**Mean nearest-neighbour distance and density in crystals that contain sulfur, calculated values**

PBEsol calculations in VASP supply the mean nearest-neighbour distance and density for the 9 crystals that contain sulfur of this table.

| crystal | mean nearest-neighbour distance (Å) | density (g/cm³) |
|---|---|---|
| SnPb5Se2S4 (Cmmm) | 2.931 | 7.6 |
| SnPb4Se2S3 (I4mm) | 2.919 | 7.6 |
| Sn5Se2S3 (R-3m) | 2.904 | 5.7 |
| KMo3S3 (P6_3/m) | 2.591 | 4.8 |
| TiSn3Se2S6 (C2) | 2.502 | 4.5 |
| InAgS2 (Ama2) | 2.453 | 5.0 |
| Li2NbSbS6 (R-3) | 2.436 | 3.6 |
| CsGaSO (Pmm2) | 2.247 | 4.5 |
| Sb4S5O5 (P-1) | 2.154 | 3.9 |

Crystals with a larger mean nearest-neighbour distance tend to have a higher density, though not in every case. Compared with InAgS2, KMo3S3 has the larger mean nearest-neighbour distance (2.591 Å against 2.453 Å) and still the lower density (4.8 g/cm³ against 5.0 g/cm³).